Results for crystals that contain copper: density of states near the Fermi level, Fermi velocity, mean nearest-neighbour distance and density

Below are 19 crystals that contain copper with their density of states near the Fermi level, Fermi velocity, mean nearest-neighbour distance and density, each calculated with TM using VASP.

```json
[
  {"crystal": "CuPd2Sn (P4/mmm)", "DOS within 0.2 eV of the Fermi level (states/eV per atom)": 0.4, "mean Fermi velocity (×10⁵ m/s)": 6.8, "mean nearest-neighbour distance (Å)": 2.757, "density (g/cm³)": 10.855},
  {"crystal": "CuAg2 (I4/mmm)", "DOS within 0.2 eV of the Fermi level (states/eV per atom)": 0.3, "mean Fermi velocity (×10⁵ m/s)": 10.5, "mean nearest-neighbour distance (Å)": 2.684, "density (g/cm³)": 10.313},
  {"crystal": "CuAu2 (I4/mmm)", "DOS within 0.2 eV of the Fermi level (states/eV per atom)": 0.3, "mean Fermi velocity (×10⁵ m/s)": 10.4, "mean nearest-neighbour distance (Å)": 2.672, "density (g/cm³)": 16.678},
  {"crystal": "NbCu2Pt (P4/mmm)", "DOS within 0.2 eV of the Fermi level (states/eV per atom)": 1.2, "mean Fermi velocity (×10⁵ m/s)": 3.0, "mean nearest-neighbour distance (Å)": 2.667, "density (g/cm³)": 12.196},
  {"crystal": "AlCuPt2 (P4/mmm)", "DOS within 0.2 eV of the Fermi level (states/eV per atom)": 0.2, "mean Fermi velocity (×10⁵ m/s)": 6.2, "mean nearest-neighbour distance (Å)": 2.634, "density (g/cm³)": 14.701},
  {"crystal": "CuPt2 (I4/mmm)", "DOS within 0.2 eV of the Fermi level (states/eV per atom)": 1.2, "mean Fermi velocity (×10⁵ m/s)": 3.5, "mean nearest-neighbour distance (Å)": 2.626, "density (g/cm³)": 18.148},
  {"crystal": "AlCuPd2 (P4/mmm)", "DOS within 0.2 eV of the Fermi level (states/eV per atom)": 0.2, "mean Fermi velocity (×10⁵ m/s)": 7.1, "mean nearest-neighbour distance (Å)": 2.619, "density (g/cm³)": 9.370},
  {"crystal": "CuRh2 (I4/mmm)", "DOS within 0.2 eV of the Fermi level (states/eV per atom)": 1.4, "mean Fermi velocity (×10⁵ m/s)": 3.2, "mean nearest-neighbour distance (Å)": 2.619, "density (g/cm³)": 11.400},
  {"crystal": "Cu3Ag (Cmmm)", "DOS within 0.2 eV of the Fermi level (states/eV per atom)": 0.3, "mean Fermi velocity (×10⁵ m/s)": 9.8, "mean nearest-neighbour distance (Å)": 2.616, "density (g/cm³)": 9.715},
  {"crystal": "CuPd (CsCl type)", "DOS within 0.2 eV of the Fermi level (states/eV per atom)": 1.0, "mean Fermi velocity (×10⁵ m/s)": 3.1, "mean nearest-neighbour distance (Å)": 2.568, "density (g/cm³)": 10.822},
  {"crystal": "TiCu (P4/nmm)", "DOS within 0.2 eV of the Fermi level (states/eV per atom)": 0.6, "mean Fermi velocity (×10⁵ m/s)": 3.8, "mean nearest-neighbour distance (Å)": 2.565, "density (g/cm³)": 6.628},
  {"crystal": "Cu3Rh (Cmmm)", "DOS within 0.2 eV of the Fermi level (states/eV per atom)": 0.7, "mean Fermi velocity (×10⁵ m/s)": 3.9, "mean nearest-neighbour distance (Å)": 2.562, "density (g/cm³)": 10.107},
  {"crystal": "AlCuRh2 (P4/mmm)", "DOS within 0.2 eV of the Fermi level (states/eV per atom)": 1.0, "mean Fermi velocity (×10⁵ m/s)": 2.7, "mean nearest-neighbour distance (Å)": 2.559, "density (g/cm³)": 9.539},
  {"crystal": "AlCu3 (P4/mmm)", "DOS within 0.2 eV of the Fermi level (states/eV per atom)": 0.3, "mean Fermi velocity (×10⁵ m/s)": 9.9, "mean nearest-neighbour distance (Å)": 2.544, "density (g/cm³)": 7.603},
  {"crystal": "MnAlCu2 (Heusler)", "DOS within 0.2 eV of the Fermi level (states/eV per atom)": 0.3, "mean Fermi velocity (×10⁵ m/s)": 7.7, "mean nearest-neighbour distance (Å)": 2.529, "density (g/cm³)": 6.969},
  {"crystal": "NiCu3 (Cmmm)", "DOS within 0.2 eV of the Fermi level (states/eV per atom)": 0.5, "mean Fermi velocity (×10⁵ m/s)": 4.7, "mean nearest-neighbour distance (Å)": 2.491, "density (g/cm³)": 9.404},
  {"crystal": "AlNi2Cu (P4/mmm)", "DOS within 0.2 eV of the Fermi level (states/eV per atom)": 0.3, "mean Fermi velocity (×10⁵ m/s)": 4.4, "mean nearest-neighbour distance (Å)": 2.472, "density (g/cm³)": 7.772},
  {"crystal": "Al2Cu (antifluorite)", "DOS within 0.2 eV of the Fermi level (states/eV per atom)": 0.3, "mean Fermi velocity (×10⁵ m/s)": 11.3, "mean nearest-neighbour distance (Å)": 2.470, "density (g/cm³)": 4.203},
  {"crystal": "CuPdO2 (R-3m)", "DOS within 0.2 eV of the Fermi level (states/eV per atom)": 0.8, "mean Fermi velocity (×10⁵ m/s)": 2.9, "mean nearest-neighbour distance (Å)": 1.965, "density (g/cm³)": 7.558}
]
```

CuPd2Sn shows the largest mean nearest-neighbour distance in the table, at 2.757 Å, while CuPdO2 shows the smallest mean nearest-neighbour distance, at 1.965 Å. A larger mean nearest-neighbour distance generally goes along with a higher density in this table, although the trend is not strict. Against the trend, the density of CuPd2Sn is lower than that of CuPt2, 10.855 g/cm³ against 18.148 g/cm³, although its mean nearest-neighbour distance is larger, 2.757 Å against 2.626 Å. Compare CuPt2 and Cu3Ag. Their mean nearest-neighbour distances almost agree, 2.626 Å against 2.616 Å, but their densities differ clearly, 18.148 g/cm³ against 9.715 g/cm³.